### Electron affinity, surface energy and minimum direct gap of films that contain arsenic

The table below lists the electron affinity, surface energy and minimum direct gap of 11 films that contain arsenic, calculated with PBEsol in the unnamed code.

| crystal | crystal structure | film | electron affinity (eV) | surface energy (J/m²) | minimum direct gap (eV) |
|---|---|---|---|---|---|
| RhAsTe(001) | P2_13 | 6.2 Å | 4.55 | 0.978 | 0.349 |
| Sr2Au2AsP(11-20) | P-6m2 | 8.8 Å | 3.29 | 0.873 | 0.442 |
| AlGa4As5(11-20) | R3m | 6.0 Å | 4.93 | 0.757 | 0.453 |
| GaInBiAs(11-20) | R3m | 8.8 Å | 3.88 | 0.439 | 0.559 |
| Ga2InAs3(100) | Imm2 | 10.2 Å | 4.17 | 0.619 | 0.896 |
| Al2GaInSbAs3(010) | Cm | 10.4 Å | 4.33 | 0.636 | 1.022 |
| Ga3In2As5(11-20) | R3m | 8.2 Å | 3.97 | 0.562 | 1.057 |
| CsCd4As3(11-20) | R-3m | 4.5 Å | 2.79 | 0.372 | 1.099 |
| Ga3Sb2As(110) | Cmc2_1 | 8.3 Å | 3.81 | 0.497 | 1.319 |
| AlAuAsBr(010) | Cc | 18.2 Å | 3.59 | 0.315 | 1.641 |
| Ga2In3As2P3(11-20) | R3m | 4.1 Å | 3.70 | 0.523 | 1.853 |

- Among the crystals considered, RhAsTe(001) has the highest surface energy (0.978 J/m²) and AlAuAsBr(010) the lowest (0.315 J/m²).
- For most of the crystals, a larger minimum direct gap goes together with a lower surface energy.
- One departure from the trend involves Ga3In2As5(11-20) and GaInBiAs(11-20): Ga3In2As5(11-20) has the larger minimum direct gap of the two (1.057 eV versus 0.559 eV) but the higher surface energy (0.562 J/m² versus 0.439 J/m²).